For 7 crystals of space group Pmmn that contain phosphorus, we compute the lattice parameter b and lattice parameter a with PBE+U, using VASP 6.6.1, and collect the results in the table below.

| crystal | b (Å) | a (Å) |
|---|---|---|
| Eu2Cd2SiP | 14.80 | 4.26 |
| GdCu8As2P3 | 10.83 | 3.84 |
| GdFe8AsP4 | 10.61 | 3.58 |
| GdNi8As2P3 | 10.59 | 3.62 |
| EuCo8P5 | 10.49 | 3.54 |
| GdNi8P5 | 10.43 | 3.61 |
| GdCo8P5 | 10.42 | 3.53 |

The lattice parameter b and the lattice parameter a mostly rise together: a larger lattice parameter b usually comes with a larger lattice parameter a. Compared with GdNi8As2P3, GdFe8AsP4 goes against the trend. It has a larger lattice parameter b, 10.61 Å instead of 10.59 Å, and still its lattice parameter a of 3.58 Å is smaller than the 3.62 Å of GdNi8As2P3. The largest lattice parameter a we find is that of Eu2Cd2SiP, 4.26 Å, and the smallest lattice parameter a is that of GdCo8P5, 3.53 Å.